Change in volume per atom and distance to the site's neighbours across cadmium-doped crystals

This entry records change in volume per atom and distance to the site's neighbours for 17 cadmium-doped crystals. None of the values are measured: each comes from a PBEsol calculation in VASP 6.6.1.

```
crystal        crystal structure                      defect  change in volume (%)  mean distance to neighbours (Å)
Al3Ga5N8                      Cm  Cd-doped, cell of 32 atoms                 2.231                            2.155
LiTa2AgO6                     R3  Cd-doped, cell of 40 atoms                 0.365                            2.208
Al2Ga4P3N3                  P3m1  Cd-doped, cell of 36 atoms                 0.515                            2.209
Mg2ZnO3                     C2/m  Cd-doped, cell of 36 atoms                 2.530                            2.245
Al2InAsP2                   Imm2  Cd-doped, cell of 30 atoms                -0.349                            2.573
Ag2S                        Cmcm  Cd-doped, cell of 24 atoms                -2.140                            2.587
AlGa5Sb2As4                   Cm  Cd-doped, cell of 24 atoms                 1.201                            2.633
AlGa3In2SbAs5                 Cm  Cd-doped, cell of 36 atoms                -0.872                            2.659
AlInSbAs                    Pmm2  Cd-doped, cell of 32 atoms                 0.874                            2.696
In3SbAsP                    P3m1  Cd-doped, cell of 24 atoms                -0.747                            2.704
Al2Ga3InSb6                 P3m1  Cd-doped, cell of 36 atoms                 0.356                            2.755
NaLiSb2Se4                    Cm  Cd-doped, cell of 32 atoms                 0.080                            2.848
Ti6AuIr                     Pm-3  Cd-doped, cell of 32 atoms                 0.768                            2.849
LiAg2Br3                    Cmmm  Cd-doped, cell of 24 atoms                 1.851                            2.889
Au5Sn                        R32  Cd-doped, cell of 24 atoms                -0.628                            2.916
Na4Ag4Te2SeS                I4mm  Cd-doped, cell of 24 atoms                 2.336                            3.027
Al2GaInSb4                  P222  Cd-doped, cell of 32 atoms                 0.418                            3.111
```

Distance to the site's neighbours runs from 2.155 Å for Cd-doped Al3Ga5N8 up to 3.111 Å for Cd-doped Al2GaInSb4. In this table there is no clear relation between distance to the site's neighbours and change in volume per atom. Distance to the site's neighbours hardly separates Cd-doped Al2Ga4P3N3 from Cd-doped Mg2ZnO3 (2.209 Å and 2.245 Å), whereas change in volume per atom does so clearly (0.515 % and 2.530 %).